The table lists the density and volume per atom of 12 crystals that contain lithium. All values were calculated with PET-OMAD-S in UPET.

```
crystal        structure  density (g/cm³)  volume per atom (Å³)
LiCoO2            P6_3mc             5.09                 7.981
LiAlO2          P4_12_12             2.61                10.477
Na2LiScF6          Fm-3m             2.84                12.398
LiHgN       half-Heusler             9.30                13.191
LiZn                Pmma             4.20                14.304
LiAs           NiAs type             4.26                15.941
LiAg3              Fm-3m             8.51                16.128
LiCdPtSn           F-43m            10.50                17.130
LiAg2Sn          Heusler             8.09                17.517
Li2Zn2AlSb           R3m             4.45                18.232
Li4IBr3            Pm-3m             3.82                21.453
LiNbSe3             R-3c             5.09                21.971
```

The volume per atom and the density are not related in any clear way here. The density of a crystal is obtained from two quantities: the mean atomic mass and the volume per atom. The first is divided by the second. If u and Å³ are used, a factor of 1.6605 converts the result to g/cm³.

The volume per atom is almost equal for LiAs (15.941 Å³) and LiAg3 (16.128 Å³). The density, however, is 4.26 g/cm³ for LiAs and 8.51 g/cm³ for LiAg3. Of all entries, the volume per atom of LiNbSe3 is largest (21.971 Å³). That of LiCoO2 is smallest (7.981 Å³). Whether each of these crystals can actually be made is not shown by such calculations. Some are known only on paper.